# Calculated values of longitudinal speed of sound and basal-plane phonon-limited resistivity at 300 K for crystals that contain nitrogen

Listed below are the longitudinal speed of sound and basal-plane phonon-limited resistivity at 300 K of 8 crystals that contain nitrogen, each computed at the PBEsol level with the unnamed plane-wave code.

| crystal | structure | longitudinal speed of sound (km/s) | basal-plane phonon-limited resistivity at 300 K (μΩ cm) |
|---|---|---|---|
| ZrNbCN | I4_1md | 8.305 | 22.70 |
| Zr4AlSiN2 | P-6m2 | 7.000 | 25.62 |
| Zr2TiTaN4 | P4/mmm | 7.650 | 27.20 |
| HfMoCN | P3m1 | 6.854 | 27.42 |
| Ta2N | P-31m | 5.686 | 35.47 |
| ZrNb2MoN4 | P-6m2 | 8.073 | 36.91 |
| Ti3MoN4 | P-6m2 | 9.331 | 41.30 |
| ZrHf2VN4 | P3m1 | 6.621 | 104.29 |

The longitudinal speed of sound ranged from 5.686 km/s for Ta2N to 9.331 km/s for Ti3MoN4. No clear relation between the longitudinal speed of sound and the basal-plane phonon-limited resistivity at 300 K was found in this table. Averaged over the 3 crystals that contain molybdenum, the longitudinal speed of sound was 8.086 km/s, whereas the average over the rest was 7.052 km/s.